## Calculated minimum direct gaps of crystals that contain iodine

For 12 crystals that contain iodine, we calculated the minimum direct gaps with PBE, using FLEUR MaX-R8.1, and the results are collected in the table below. The calculations start from structures that had already been relaxed with PBE+D3(BJ). The mean atomic mass in the table is not a calculated result, but follows directly from the chemical formula.

| crystal | minimum direct gap (eV) | mean atomic mass (u) |
|---|---|---|
| CdHgI4 (C2/m) | 1.22 | 136.8 |
| SbI3 (R-3) | 2.02 | 125.6 |
| LiBiI4 (C2/m) | 2.04 | 120.6 |
| BiIO (P4/nmm) | 1.86 | 117.3 |
| CuAuICl (Pmm2) | 0.19 | 105.7 |
| MgZnI4 (P2/m) | 2.39 | 99.5 |
| LaIO (P4/nmm) | 3.17 | 93.9 |
| MgI2 (CdI2 type) | 3.77 | 92.7 |
| Sb2I3Cl3 (P31m) | 2.21 | 91.3 |
| YIO (P4/nmm) | 3.65 | 77.3 |
| K3HI2 (P4/mmm) | 3.60 | 62.0 |
| Na3HI2 (P4/mmm) | 3.88 | 54.0 |

The minimum direct gap and the mean atomic mass largely run against each other, so a larger minimum direct gap mostly comes with a lower mean atomic mass. An exception is SbI3: its minimum direct gap is larger than that of CuAuICl (2.02 eV against 0.19 eV), yet its mean atomic mass is higher (125.6 u against 105.7 u). The values of the minimum direct gap span from 0.19 eV, found for CuAuICl, to 3.88 eV, found for Na3HI2.